**Screening crystals of space group I-4 by density and volume per atom**

The density and volume per atom shown below for 8 crystals of space group I-4 were calculated with PET-MAD-S 1.6, with every run done in UPET.

| crystal | density (g/cm³) | volume per atom (Å³) |
|---|---|---|
| MgAg2GeTe4 | 5.352 | 31.9 |
| BeCuSn2As4 | 5.495 | 23.0 |
| TiZnCu2Se4 | 5.254 | 22.0 |
| MgCu4S5 | 4.005 | 18.2 |
| NaAuRe2O8 | 7.087 | 14.1 |
| Na2SbPN4 | 4.055 | 13.0 |
| KLi3H8N4 | 1.219 | 10.6 |
| ZrHfTiGeO8 | 6.814 | 10.5 |

We see no consistent pattern linking volume per atom to density among these crystals. Density follows directly from two numbers: the mean atomic mass and the volume per atom. Dividing the first, in u, by the second, in Å³, and multiplying by 1.6605 gives g/cm³.

Although the volume per atom of KLi3H8N4 (10.6 Å³) is close to that of ZrHfTiGeO8 (10.5 Å³), their density differs clearly, at 1.219 g/cm³ and 6.814 g/cm³. At the two ends of the volume per atom range stand MgAg2GeTe4, at the top with 31.9 Å³, and ZrHfTiGeO8, at the bottom with 10.5 Å³.